Each of the 7 crystals that contain magnesium below appears with its band gap, elastic constant C12 and shear modulus. The values come from calculations with r2SCAN+D3(BJ)-ATM in the unnamed code.

| crystal | structure | band gap (eV) | C12 (GPa) | shear modulus (GPa) |
|---|---|---|---|---|
| Mg2SeS | P-4m2 | 3.5 | 30.88 | 19.08 |
| Mg2SnO4 | spinel | 2.8 | 133.52 | 73.01 |
| MgCl2 | R-3m | 6.5 | 18.96 | 13.27 |
| MgCdSeS | P3m1 | 2.0 | 46.91 | 17.06 |
| MgTe | rock salt | 1.0 | 27.45 | 35.67 |
| MgSiN2 | P3m1 | 2.2 | 114.30 | 91.58 |
| MgZnSeS | P3m1 | 2.6 | 51.41 | 23.21 |

MgCl2 has the lowest shear modulus of the set and MgSiN2 the highest, with 13.27 GPa and 91.58 GPa. As a rule, the crystals with the higher elastic constant C12 also show the higher shear modulus.

One exception involves MgCdSeS and MgTe. Although MgCdSeS has the higher elastic constant C12, with 46.91 GPa against 27.45 GPa, its shear modulus of 17.06 GPa is lower than that of MgTe, 35.67 GPa. Of the crystals in the table, 3 contain sulfur. Their mean shear modulus is 19.78 GPa, against 53.38 GPa for the remainder.